The table below lists the formation energy and maximum atomic spin moment of 11 crystals of four elements, as calculated with PBEsol in VASP. No calculation is needed for the mean atomic mass, since it follows from the formula alone.

```
crystal      structure  formation energy (eV/atom)  max. spin moment of an atom (μB)  mean atomic mass (u)
CaMnBiBr          Pmm2                      -0.484                               4.3                    96
Mn2NiAuSb2         R3m                      -0.030                               4.0                   102
CrGe2SeS2         Immm                      -0.253                               3.5                    57
Na2LaNdO4        I-4m2                      -2.728                               2.8                    49
Ti2NbVO8          Cmm2                      -2.868                               1.4                    31
La3Fe4Os4B6       Fmm2                      -0.315                               1.4                    86
BaV2Ni2O8          R-3                      -2.120                               1.3                    37
NbVRu2O8            Pm                      -1.884                               0.9                    39
Mg2CuHg3O6        C2/m                      -1.174                               0.6                    67
Ni2CuAgPd2        Amm2                       0.356                               0.6                    84
In8Co2AgAu        P422                      -0.017                               0.2                   112
```

Of the crystals in the table, Ni2CuAgPd2 has the highest formation energy, at 0.356 eV/atom, and Ti2NbVO8 the lowest formation energy, at -2.868 eV/atom. In general, a higher mean atomic mass goes along with a higher formation energy in these crystals, with some exceptions. One exception is CaMnBiBr compared with CrGe2SeS2. Although the mean atomic mass of CaMnBiBr is higher, at 96 u against 57 u, its formation energy of -0.484 eV/atom is lower than the -0.253 eV/atom of CrGe2SeS2. The 5 crystals that contain oxygen have a mean formation energy of -2.155 eV/atom, while the remaining crystals average -0.124 eV/atom.